# Summary of calculated band gaps in crystals that contain cadmium

For 6 crystals that contain cadmium, the table gives the band gaps. These are calculated values, obtained with HSE03 in VASP. Before these calculations, all structures had been relaxed with PBEsol. The mean atomic mass is included for reference and follows from the formula, not from any calculation.

| crystal | structure | band gap (eV) | mean atomic mass (u) |
|---|---|---|---|
| Cd2AsI | R3m | 0.356 | 106.66 |
| CdP2 | I4_122 | 1.303 | 58.12 |
| Na3Li3CdBr8 | C2/m | 4.386 | 56.10 |
| Mg2ZnCd3O6 | Cm | 1.932 | 45.60 |
| ZnCdO2 | P3m1 | 0.944 | 52.45 |
| Cd3Te2Se | P-6m2 | 0.000 | 111.90 |

As a rule, the band gap is smaller where the mean atomic mass is higher, with some exceptions. The trend does not hold for CdP2 and ZnCdO2. With 58.12 u against 52.45 u, CdP2 has the higher mean atomic mass, and still its band gap, at 1.303 eV, is larger than that of ZnCdO2, at 0.944 eV. The band gap is largest for Na3Li3CdBr8, with 4.386 eV, and smallest for Cd3Te2Se, with 0.000 eV.